The following 10 films with (100) faces that contain silicon were calculated with r2SCAN, using VASP 6.6.1. For each crystal the table shows the mean nearest-neighbour distance and work function.

<table>
<tr><th>crystal</th><th>crystal structure</th><th>film</th><th>mean nearest-neighbour distance (Å)</th><th>work function (eV)</th></tr>
<tr><td>Si3GeC2(100)</td><td>I-4m2</td><td>4.9 Å</td><td>1.9476</td><td>5.08</td></tr>
<tr><td>CoNiPdSi6(100)</td><td>Imm2</td><td>7.7 Å</td><td>2.3282</td><td>4.94</td></tr>
<tr><td>TiCoSiGe(100)</td><td>Pmn2_1</td><td>3.8 Å</td><td>2.3426</td><td>4.66</td></tr>
<tr><td>NiPtSi2(100)</td><td>Pmn2_1</td><td>3.5 Å</td><td>2.2234</td><td>4.60</td></tr>
<tr><td>TiNiSiGe(100)</td><td>Pmn2_1</td><td>3.8 Å</td><td>2.4031</td><td>4.60</td></tr>
<tr><td>Ti2NiIrSi2(100)</td><td>Pmn2_1</td><td>5.6 Å</td><td>2.3798</td><td>4.54</td></tr>
<tr><td>ZrTiSi2Ge2(100)</td><td>C2</td><td>8.7 Å</td><td>2.5667</td><td>4.04</td></tr>
<tr><td>TiSi(100)</td><td>Cmmm</td><td>7.2 Å</td><td>2.6297</td><td>3.88</td></tr>
<tr><td>Sc2AlSi2(100)</td><td>P4/mbm</td><td>16.4 Å</td><td>2.5496</td><td>3.55</td></tr>
<tr><td>SrScSi4(100)</td><td>I-4m2</td><td>8.4 Å</td><td>2.5224</td><td>3.29</td></tr>
</table>

Crystals with a larger mean nearest-neighbour distance mostly have a smaller work function, though this is a tendency and not a strict rule. ZrTiSi2Ge2(100) and SrScSi4(100) go against this trend. ZrTiSi2Ge2(100) has the larger mean nearest-neighbour distance of the two (2.5667 Å against 2.5224 Å), yet its work function (4.04 eV) is larger than that of SrScSi4(100) (3.29 eV).